# Calculated bulk modulus, mean nearest-neighbour distance and elastic constant C11 for crystals that contain germanium

The following data cover 18 crystals that contain germanium. For each, the table gives the bulk modulus, mean nearest-neighbour distance and elastic constant C11, calculated with PET-OMAD-S in UPET 0.3.1.

| crystal | bulk modulus (GPa) | mean nearest-neighbour distance (Å) | C11 (GPa) |
|---|---|---|---|
| RbGeI3 (cubic perovskite) | 20 | 3.1460 | 49.67 |
| Si3Ge2Sn3 (R3m) | 59 | 2.5151 | 102.48 |
| SiGe4Sn (I-4m2) | 61 | 2.4737 | 109.51 |
| SiGe5 (I-4m2) | 69 | 2.4281 | 131.33 |
| ZnCuAgGeS4 (I-4) | 75 | 2.2973 | 95.04 |
| Si7Ge3 (R3m) | 81 | 2.3681 | 150.39 |
| Si9Ge (R3m) | 86 | 2.3547 | 159.10 |
| CaNi2Ge2 (I4/mmm) | 93 | 2.4920 | 161.44 |
| Zn2WGeO6 (R3) | 106 | 1.9001 | 183.96 |
| HfSiGeC (P3m1) | 107 | 2.0901 | 198.45 |
| ZrTi3Ge2 (I4mm) | 121 | 2.6738 | 153.67 |
| ZrPdGe (half-Heusler) | 129 | 2.6376 | 169.66 |
| Zr2TaGe2 (P4/mbm) | 140 | 2.6371 | 246.33 |
| TiPtGe (half-Heusler) | 155 | 2.5623 | 205.93 |
| TaWGe (P3m1) | 164 | 2.6600 | 235.99 |
| Ni4Si3Ge (R3) | 169 | 2.3609 | 233.97 |
| Ru4Si3Ge (R3) | 189 | 2.3919 | 322.81 |
| Pt6Si2Ge (P-62m) | 210 | 2.4319 | 234.54 |

The elastic constant C11 and the bulk modulus tend to go together here. Where the elastic constant C11 is higher, the bulk modulus is mostly higher as well. Zr2TaGe2 and Ni4Si3Ge show an exception. The elastic constant C11 is higher for Zr2TaGe2 (246.33 GPa, against 233.97 GPa for Ni4Si3Ge), yet the bulk modulus of Zr2TaGe2 is lower: 140 GPa against 169 GPa. The elastic constant C11 ranges from 49.67 GPa for RbGeI3 to 322.81 GPa for Ru4Si3Ge.